Calculated change in volume per atom and distance to the site's neighbours of point defects in crystals that contain tantalum

The table below collects the change in volume per atom and distance to the site's neighbours of 11 point defects in crystals that contain tantalum, all of them calculated with MACE-MPA-0 in MACE.

| crystal | crystal structure | defect | change in volume (%) | mean distance to neighbours (Å) |
|---|---|---|---|---|
| Ta | bcc | 6.25% Mn | -2.83 | 2.78 |
| TaCo3 | Cu3Au type | 12.5% W | -0.48 | 2.55 |
| ZrTa7C8 | P2/m | 6.25% N | -0.30 | 2.28 |
| TaNb2Al12Mo | Pmmm | 4.17% Ge | -0.10 | 2.81 |
| TaMo2N3 | Pmm2 | 25% Nb | -0.06 | 2.23 |
| Li2TaNbO6 | R-3 | Sn-doped, cell of 40 atoms | 0.16 | 2.07 |
| Ta2NiO6 | P4_2/mnm | Cu-doped, cell of 36 atoms | 0.28 | 2.13 |
| Ta4SiC3 | P6_3/mmc | 25% As | 0.49 | 2.67 |
| TaP | WC type | 25% Te, −1.2% biaxial strain in the (0001) plane | 6.04 | 2.66 |
| Ta2Nb3N5 | C2 | 10% As | 6.17 | 2.44 |
| TiTaNbN3 | P-6m2 | 25% Bi | 7.98 | 2.82 |

The distances to the site's neighbours range from 2.07 Å for Sn-doped Li2TaNbO6 up to 2.82 Å for TiTaNbN3 with 25% Bi. No clear connection between the change in volume per atom and the distance to the site's neighbours can be made out in this table.